We calculated mean nearest-neighbour distance, density and minimum direct gap for 8 crystals that contain titanium with PBE, using VASP. The table gives the results. The mean atomic mass column follows directly from each formula and was not calculated.

| crystal | mean atomic mass (u) | mean nearest-neighbour distance (Å) | density (g/cm³) | minimum direct gap (eV) |
|---|---|---|---|---|
| TiPbS3 (Amm2) | 70 | 2.3769 | 4.93 | 1.07 |
| BaTiSO2 (P4/mmm) | 50 | 2.3021 | 5.04 | 0.89 |
| Hf3TiO8 (Cmmm) | 59 | 2.1492 | 9.34 | 1.67 |
| HfTiO4 (P4/mmm) | 48 | 2.1361 | 7.89 | 1.39 |
| TiAl2PbO6 (I-42m) | 41 | 1.9872 | 6.46 | 1.45 |
| TiSnO3 (R-3) | 43 | 1.9666 | 4.17 | 1.92 |
| TiSi2C3 (P6_3mc) | 23 | 1.9218 | 3.41 | 1.14 |
| TiCdSi2O7 (C2) | 30 | 1.7183 | 4.21 | 2.92 |

Of the crystals listed, TiCdSi2O7 has the largest minimum direct gap (2.92 eV) and BaTiSO2 the smallest minimum direct gap (0.89 eV). In most cases, the mean nearest-neighbour distance decreases as the minimum direct gap increases. One exception is Hf3TiO8 compared with TiSi2C3: its minimum direct gap is larger (1.67 eV against 1.14 eV), but its mean nearest-neighbour distance is larger (2.1492 Å against 1.9218 Å).